**Values of minimum direct gaps for a set of crystals that contain calcium**

For 15 crystals that contain calcium, I calculated the minimum direct gaps with HSE06@PBE in GPAW 26.7.0, and the results are in the table below. All structures had been relaxed beforehand with PBE. Only the mean atomic mass is not a result of the calculations, since it follows from the formula. These results don't settle which of the crystals can be made. A few of them exist only on paper.

```
crystal              structure  mean atomic mass (u)  minimum direct gap (eV)
CaPbTe2                 P4/mmm                   126                    1.430
CaMg2Bi2                 P-3m1                   101                    1.030
Ca2TeO                    R-3m                    56                    1.308
Sr3CaPtO6                 R-3c                    54                    3.992
CaCdO2                  P4/mmm                    46                    2.569
CaSnO3        cubic perovskite                    41                    4.021
RbCa4AsO3                P-6m2                    41                    2.405
Ca2ZnCdO4                   Pm                    40                    2.976
Na5SrCaP3                I-4m2                    34                    1.443
RbKCa2F6                 Fm-3m                    32                    8.389
Ca3BN3                  P4/mmm                    25                    1.597
CaSiO3                    R-3c                    23                    5.659
KCaCO3F                  P-6m2                    23                    6.104
CaHF              half-Heusler                    20                    6.566
SrCaLi8B4O12              P2/m                    16                    6.254
```

Looking at minimum direct gap, RbKCa2F6 comes out highest at 8.389 eV and CaMg2Bi2 lowest at 1.030 eV. Broadly speaking, a crystal with a higher mean atomic mass has a smaller minimum direct gap, but the pattern is not strict.

Sr3CaPtO6 doesn't follow this. Its mean atomic mass is higher than that of Na5SrCaP3 (54 u against 34 u), yet its minimum direct gap, 3.992 eV, is larger than the 1.443 eV of Na5SrCaP3. A mean minimum direct gap of 7.020 eV holds for the 3 crystals that contain fluorine, compared with 2.890 eV for the others.